Volume per atom and maximum atomic spin moment calculated for crystals of four elements

This table reports the volume per atom and maximum atomic spin moment of 9 crystals of four elements, calculated with AM05 using VASP.

```
crystal             volume per atom (Å³)  max. spin moment of an atom (μB)
AlInFe6C2 (Fm-3m)                   10.6                              1.10
MnFeCo3Ni3 (P4mm)                   10.5                              2.62
Mn2CoIrGe2 (P-6m2)                  12.9                              2.77
MnAlNiSn (F-43m)                    14.9                              3.21
MnFeAgGe (F-43m)                    13.6                              3.23
MnNiPdPt (Pmmm)                     13.2                              3.46
MnNi2Pd3Ge3 (Amm2)                  13.7                              3.52
ScFeBi2O6 (R3)                      13.1                              3.93
Rb2LiFeF6 (P-3m1)                   15.9                              4.11
```

- Among these crystals, Rb2LiFeF6 has the largest maximum atomic spin moment, 4.11 μB, and AlInFe6C2 the smallest maximum atomic spin moment, 1.10 μB.
- Crystals with a larger volume per atom tend to have a larger maximum atomic spin moment as well.
- An exception is MnAlNiSn: its volume per atom (14.9 Å³) is larger than that of ScFeBi2O6 (13.1 Å³), yet its maximum atomic spin moment, 3.21 μB, is smaller than that of ScFeBi2O6 (3.93 μB).
- Despite nearly equal volume per atom (10.6 Å³ for AlInFe6C2, 10.5 Å³ for MnFeCo3Ni3), these two crystals differ clearly in maximum atomic spin moment (1.10 μB and 2.62 μB).